Calculated band gaps for crystals that contain niobium

The numbers in this table are calculated, not measured: band gaps for 11 crystals that contain niobium, from mBJ runs in VASP 6.6.1. Before these calculations, all structures had been relaxed with PBE. The column for mean atomic mass is just taken from the formula, no calculation involved.

| crystal | structure | band gap (eV) | mean atomic mass (u) |
|---|---|---|---|
| TaNbSe5 | Cm | 0.675 | 96 |
| TaNbS5 | Cm | 0.842 | 62 |
| Sr2NbInN4 | C2/m | 1.032 | 55 |
| Ca2ScNbO6 | P4/mmm | 2.171 | 31 |
| KNbO3 | cubic perovskite | 2.259 | 36 |
| Sc2TaNbO8 | Cmmm | 3.103 | 41 |
| Li2NbCo3O8 | R-3m | 3.115 | 29 |
| KLiNb2O6 | R3 | 3.387 | 33 |
| YNbSi2O8 | I-4 | 3.396 | 30 |
| NaLiTaNbO6 | R3 | 4.071 | 40 |
| Li16Nb2N8O | R-3 | 4.469 | 16 |

There is a general tendency for a larger band gap to come with a lower mean atomic mass. NaLiTaNbO6 and Ca2ScNbO6 don't fit this. The band gap of NaLiTaNbO6 is larger (4.071 eV vs. 2.171 eV), but its mean atomic mass of 40 u is higher than the 31 u of Ca2ScNbO6. On average, the band gap is 3.246 eV for the 8 crystals that contain oxygen and 0.850 eV for the others.

Calculations of this kind don't show whether all of these crystals can be made, and some exist only on paper.